Minimum direct gaps of crystals that contain antimony

The following table gives minimum direct gaps for 8 crystals that contain antimony, as calculated by VASP 6.6.1 at the LDA level. Before the property calculations, each structure was relaxed with rVV10. Mean atomic masses are obtained from the formulas and are independent of the calculations.

```
crystal     structure  mean atomic mass (u)  minimum direct gap (eV)
GeSnSb4S8        R-3m                 66.78                     0.32
NbPb2SbO6        Pmm2                 72.51                     1.19
GeBiSb3S7        P3m1                 72.61                     0.35
GeSb2Te2S2        R3m                 90.78                     0.55
Sb2Se3           Pnma                 96.09                     0.71
ScGe2SbTe5       P3m1                105.55                     0.46
ScBiSb2Te6         Cm                126.31                     0.54
GeBi3SbTe7       P3m1                142.88                     0.29
```

Among the crystals listed, minimum direct gap is largest for NbPb2SbO6 and smallest for GeBi3SbTe7, with 1.19 eV and 0.29 eV respectively. No clear dependence of mean atomic mass on minimum direct gap is apparent in these data.